# Calculated band gaps of crystals that contain sulfur

For 14 crystals that contain sulfur, the table gives band gaps as calculated with PBE0@PBE in GPAW. The crystal structures come from an earlier relaxation with PBE+D3(BJ). Mean atomic masses are taken from the formulas, not from the calculations.

```
crystal          band gap (eV)  mean atomic mass (u)
NbS2Cl2 (C2/m)           2.934                    46
Pd3P2S8 (P-3m1)          3.255                    49
SiSeS (P3m1)             1.973                    46
Sn4SeS7 (P3m1)           2.156                    65
ZrHfS4 (P2/m)            2.277                    66
GaSBr (Pmmn)             2.974                    61
In6Se5S (Cm)             1.627                    93
SbSBr (Pnma)             2.926                    78
GaInS2 (P6_3mc)          2.483                    62
GaS (P6_3/mmc)           2.937                    51
WSeS (P-3m1)             1.815                    98
In4Se3S (Pm)             1.694                    91
Sb2TeSeS (R3m)           1.105                    96
Bi4Se5S (Pm)             1.226                   126
```

The band gap ranges from 1.105 eV for Sb2TeSeS to 3.255 eV for Pd3P2S8. The mean atomic mass mostly falls as the band gap rises: a larger band gap tends to mean a lower mean atomic mass. SbSBr and SiSeS run against this: SbSBr has the larger band gap (2.926 eV against 1.973 eV), yet its mean atomic mass is higher (78 u against 46 u). Averaged over the 7 crystals that contain selenium, the band gap is 1.657 eV, against 2.827 eV for the others.